Mean nearest-neighbour distances for crystals of space group Pmc2_1

We calculated the mean nearest-neighbour distances of 12 crystals of space group Pmc2_1 at the rigid-ion Morse level with LAMMPS 22 Jul 2025. The values are listed in the table below. We note that the mean atomic mass follows from the composition and was not computed.

```
crystal     mean atomic mass (u)  mean nearest-neighbour distance (Å)
ZrTiO4                        34                                 1.92
MnZnO2                        38                                 1.99
MgZn3O4                       36                                 1.96
Mg3CoSi2O8                    23                                 1.74
ZrSiO4                        31                                 1.75
MgZnSn2O6                     42                                 2.03
MgZnO2                        30                                 1.97
TiSiO4                        23                                 1.66
MgCoO2                        29                                 1.98
Mg3NiSi2O8                    23                                 1.74
Mg3ZnSi2O8                    23                                 1.73
SrSc2ZrO6                     36                                 2.13
```

Crystals with a higher mean atomic mass generally also have a larger mean nearest-neighbour distance, although the trend is not without exceptions. ZrTiO4 and MgCoO2 depart from this trend: ZrTiO4 has the higher mean atomic mass (34 u against 29 u), yet its mean nearest-neighbour distance is smaller (1.92 Å against 1.98 Å). SrSc2ZrO6 shows the largest mean nearest-neighbour distance of all entries, 2.13 Å. At the other end of the range lies TiSiO4, with 1.66 Å.